The longitudinal speed of sound and maximum zone-centre phonon frequency without LO shift of 9 crystals that contain tungsten were calculated with SevenNet at the SevenNet-0 level and are collected in the table.

| crystal | structure | longitudinal speed of sound (km/s) | max. phonon at Γ, no LO shift (cm⁻¹) |
|---|---|---|---|
| VWN2 | Imm2 | 6.5 | 498.7 |
| Hf2NbWC4 | C2/m | 6.0 | 647.0 |
| NbWSi2 | Pmc2_1 | 5.4 | 372.9 |
| VWSi2 | Pmc2_1 | 5.4 | 430.7 |
| MnFe4W | P6_3mc | 5.2 | 398.5 |
| WMo | CsCl type | 4.6 | 103.4 |
| ReW7 | C2/m | 4.3 | 134.1 |
| Ta3AgW4 | Pm | 4.2 | 198.1 |
| TiTaW2 | Cmm2 | 4.0 | 226.2 |

The maximum zone-centre phonon frequency without LO shift generally follows the longitudinal speed of sound: where one is higher, the other is usually higher. Not every pair fits. WMo has a longitudinal speed of sound of 4.6 km/s and TiTaW2 one of 4.0 km/s, yet the maximum zone-centre phonon frequency without LO shift of WMo (103.4 cm⁻¹) is lower than that of TiTaW2 (226.2 cm⁻¹).